The table lists the surface energy and mean nearest-neighbour distance of 12 films that contain tantalum. All values were calculated with PET-OMat-S in UPET 0.3.1.

```
crystal          crystal structure    film  surface energy (J/m²)  mean nearest-neighbour distance (Å)
TaWMo2Si8(010)                Cmm2   3.9 Å                    2.1                                 2.52
TaTe4(100)                  P4/mcc  19.8 Å                    0.0                                 2.89
TaNbP4(010)                     Cm   9.7 Å                    1.7                                 2.43
Ta5NbN6(10-10)               P-62m   9.0 Å                    2.8                                 2.05
ScTaGa2As2(110)               F222   4.4 Å                    0.7                                 2.60
Ta2AlC(11-20)             P6_3/mmc   7.7 Å                    2.6                                 2.29
TaNbBi2(010)                  Imm2   5.8 Å                    0.7                                 2.89
Ta2Ga3(100)                   P4/m  22.1 Å                    1.4                                 2.68
TaWSi3Ge(010)                 Amm2   4.6 Å                    1.7                                 2.55
TaSi3C4(11-20)                P3m1   4.7 Å                    2.2                                 1.85
TaN(10-10)                   P-62m  16.6 Å                    2.1                                 2.09
TaW2Si6(100)                  C2/m  11.9 Å                    2.1                                 2.59
```

In most cases, a larger mean nearest-neighbour distance comes with a lower surface energy. TaW2Si6(100) and TaNbP4(010) break the pattern. The mean nearest-neighbour distance is 2.59 Å for TaW2Si6(100) and 2.43 Å for TaNbP4(010). The surface energy is 2.1 J/m² for TaW2Si6(100) and 1.7 J/m² for TaNbP4(010), so that of TaW2Si6(100) is higher. With 2.60 Å and 2.59 Å, ScTaGa2As2(110) and TaW2Si6(100) hardly differ in mean nearest-neighbour distance. In surface energy they clearly do, with 0.7 J/m² and 2.1 J/m².